## Table of crystals of space group Cm with their computed volume per atom and band gap

What you see in the table are the volume per atom and band gap of 12 crystals of space group Cm, calculated with r2SCAN using the unnamed plane-wave code. We didn't compute the mean atomic mass. It is set by the formula of each crystal.

```
crystal       volume per atom (Å³)  band gap (eV)  mean atomic mass (u)
Ni3PtW                      12.403            0.0                   111
Al2In3SbAs4                 27.379            0.7                    82
Si2SnPbAs2P2                19.936            0.0                    74
Ga5InAsP5                   21.695            0.8                    58
NbVN2                        9.747            0.0                    43
Zr4Si3Ge5                   17.691            0.0                    68
ZnInCuSe3                   23.951            0.2                    80
HfTiNb2O8                   12.539            0.0                    45
Pd2Pt2SiGe                  15.956            0.0                   117
Sc2Ge2Te4Se                 28.460            0.7                    92
ZrCu                        17.346            0.0                    77
Tl3AsSeS2                   28.604            1.3                   119
```

As a rough pattern, crystals with a larger volume per atom also tend to have a larger band gap, though not every pair follows it. Al2In3SbAs4 and Ga5InAsP5 go against the trend. Al2In3SbAs4 has the larger volume per atom of the two (27.379 Å³ versus 21.695 Å³), but its band gap of 0.7 eV is smaller than the 0.8 eV we get for Ga5InAsP5.